### Crystals of space group P4/mmm and their maximum atomic spin moment, volume per atom, formation energy and density

Listed here are 7 crystals of space group P4/mmm together with their maximum atomic spin moment, volume per atom, formation energy and density, each value having been calculated at the LDA level in VASP 6.6.1. Whether each of these crystals can actually be made is not settled by such calculations, and some are known only on paper.

```
crystal,max. spin moment of an atom (μB),volume per atom (Å³),formation energy (eV/atom),density (g/cm³)
CaMnSO2,2.175,12.71,-1.9092,4.16
BaMnSO2,2.406,14.07,-1.7842,6.05
SrZrFe2O6,1.412,9.86,-2.4271,6.51
Ba2TiMnO6,2.545,11.91,-3.0104,6.60
ScMn2CrN,1.056,10.98,-0.4314,6.68
TiAl2BiO6,0.936,9.69,-2.5434,6.97
SrHfFe2O6,1.351,9.79,-2.4074,8.03
```

The extremes of the maximum atomic spin moment in this set are Ba2TiMnO6, at 2.545 μB, and TiAl2BiO6, at 0.936 μB, the former being the largest and the latter the smallest. As a rule, those crystals whose volume per atom is larger also have a maximum atomic spin moment that is larger. An exception is CaMnSO2 compared with Ba2TiMnO6. Its volume per atom is larger: 12.71 Å³ versus 11.91 Å³. Its maximum atomic spin moment is smaller: 2.175 μB versus 2.545 μB. Splitting the table into the 4 crystals that contain manganese and the remainder gives mean maximum atomic spin moments of 2.046 μB and 1.233 μB, respectively.